Results for crystals of space group Cmmm that contain oxygen: shear modulus, lattice parameter b and lattice parameter a

Listed below are the shear modulus, lattice parameter b and lattice parameter a of 6 crystals of space group Cmmm that contain oxygen, as calculated with r2SCAN+D3(BJ)-ATM in the unnamed plane-wave code. Keep in mind that the mean atomic mass comes from the chemical formula, not from the calculations.

<table>
<tr><th>crystal</th><th>mean atomic mass (u)</th><th>shear modulus (GPa)</th><th>b (Å)</th><th>a (Å)</th></tr>
<tr><td>SrCaHf2O6</td><td>58.07</td><td>106</td><td>8.05</td><td>7.99</td></tr>
<tr><td>ZrHfO4</td><td>55.62</td><td>104</td><td>6.86</td><td>6.84</td></tr>
<tr><td>HfSiO4</td><td>45.10</td><td>145</td><td>6.51</td><td>6.32</td></tr>
<tr><td>SnSiO4</td><td>35.13</td><td>142</td><td>6.41</td><td>6.24</td></tr>
<tr><td>NbSiO4</td><td>30.83</td><td>171</td><td>6.52</td><td>6.41</td></tr>
<tr><td>ZrSiO4</td><td>30.55</td><td>134</td><td>6.54</td><td>6.35</td></tr>
</table>

The shear modulus and the lattice parameter b tend to move in opposite directions: where the shear modulus is higher, the lattice parameter b is usually smaller. NbSiO4 and SnSiO4 go against this tendency. With a shear modulus of 171 GPa, NbSiO4 is above SnSiO4 (142 GPa), while the lattice parameter b of NbSiO4, 6.52 Å, is larger than that of SnSiO4, 6.41 Å.